For 8 crystals that contain sodium, minimum direct gaps were calculated with PBE in Elk 10.4.9. The table sums up what came out. The crystal structures had been relaxed beforehand with PBEsol. Mean atomic mass is listed for reference only. It comes from the formula, not from the calculations.

| crystal | minimum direct gap (eV) | mean atomic mass (u) |
|---|---|---|
| NaAlS2 (I4_1/amd) | 2.52 | 28.5 |
| NaInF4 (R-3m) | 4.54 | 35.6 |
| Na2Li2TeSe (R3m) | 2.18 | 44.4 |
| CsNaF2 (P4/mmm) | 4.23 | 48.5 |
| NaInSe2 (R-3m) | 1.32 | 73.9 |
| NaBiS2 (I4_1/amd) | 0.96 | 74.0 |
| KNaGa2Te4 (I422) | 0.57 | 89.0 |
| NaAg3I4 (P-43m) | 1.81 | 106.8 |

Of all the crystals listed, NaInF4 has the largest minimum direct gap (4.54 eV) and KNaGa2Te4 the smallest (0.57 eV). In most cases a higher mean atomic mass goes along with a smaller minimum direct gap. NaAg3I4 goes against this: its mean atomic mass is higher than that of NaBiS2 (106.8 u against 74.0 u), yet its minimum direct gap is larger (1.81 eV against 0.96 eV).